## Films that contain tungsten compared by density of states near the Fermi level and work function

Below are the density of states near the Fermi level and work function of 7 films that contain tungsten. Each value comes from a BLYP calculation carried out in SIESTA. The geometries were taken from an earlier relaxation with PBE, a method different from the one used here.

```
crystal          crystal structure    film  DOS within 0.2 eV of the Fermi level (states/eV per atom)  work function (eV)
WMoSi2Ge2(100)                C2/m  16.2 Å                                                       0.45               4.047
Al4W(110)                     I4/m   9.3 Å                                                       0.48               3.533
IrWO4(100)                    Cmmm   6.6 Å                                                       0.54               5.422
WMo4(100)                     C2/m  12.9 Å                                                       0.74               3.470
NbW(010)                      Cmmm  11.4 Å                                                       0.84               3.753
NbWCN(11-20)                  P3m1   4.4 Å                                                       0.85               3.461
Zr3Ru2WSi3(010)               Amm2   5.9 Å                                                       0.94               3.225
```

The work function ranges from 3.225 eV for Zr3Ru2WSi3(010) up to 5.422 eV for IrWO4(100). The work function and the density of states near the Fermi level largely run against each other: a larger work function usually comes with a lower density of states near the Fermi level. IrWO4(100) and WMoSi2Ge2(100) provide a counterexample. The work function of IrWO4(100) is larger (5.422 eV against 4.047 eV), but the density of states near the Fermi level of IrWO4(100) is higher (0.54 states/eV per atom against 0.45 states/eV per atom).